Computed values of density of states near the Fermi level and volume per atom for crystals that contain tellurium

This table records the density of states near the Fermi level and volume per atom calculated for 19 crystals that contain tellurium. VASP 6.6.1 was used with rVV10 throughout.

| crystal | DOS within 0.2 eV of the Fermi level (states/eV per atom) | volume per atom (Å³) |
|---|---|---|
| CdSnTeSe (R3m) | 0.15 | 29.0 |
| Si2Te (Cmcm) | 0.18 | 26.5 |
| Hf3Te5Se (R3) | 0.21 | 30.8 |
| HfTe2 (CdI2 type) | 0.26 | 31.6 |
| ZrMoTe4 (P-6m2) | 0.29 | 29.1 |
| TiMoTe4 (P-6m2) | 0.32 | 27.6 |
| ZrSnTe2S2 (P-6m2) | 0.36 | 27.1 |
| HgSnTeSe (R3m) | 0.44 | 29.2 |
| GaInTe2Se (R3m) | 0.44 | 28.5 |
| TaMoTeSe3 (P3m1) | 0.49 | 23.5 |
| PdTe2 (CdI2 type) | 0.52 | 26.3 |
| ReMoTe2S2 (P3m1) | 0.54 | 21.9 |
| TiSnTe4 (P3m1) | 0.65 | 31.3 |
| Ca2Bi2Te5 (P-3m1) | 0.73 | 36.5 |
| V2Ge2Te5 (P-3m1) | 0.83 | 27.3 |
| NbSnTe4 (P3m1) | 0.87 | 31.4 |
| NbReTeSe3 (P3m1) | 0.89 | 23.5 |
| NbTe2 (R3m) | 1.01 | 28.1 |
| Sr2Bi2Te5 (P-3m1) | 1.03 | 38.4 |

No crystal in the table had a density of states near the Fermi level above that of Sr2Bi2Te5, which was 1.03 states/eV per atom, or below that of CdSnTeSe, which was 0.15 states/eV per atom. No clear relation between the volume per atom and the density of states near the Fermi level was seen in this table. Although HfTe2 and NbSnTe4 were almost equal in volume per atom (31.6 Å³ and 31.4 Å³), their density of states near the Fermi level was not: 0.26 states/eV per atom for HfTe2 and 0.87 states/eV per atom for NbSnTe4.

Calculations of this kind did not show whether all of these crystals can be made, and some of them exist only on paper.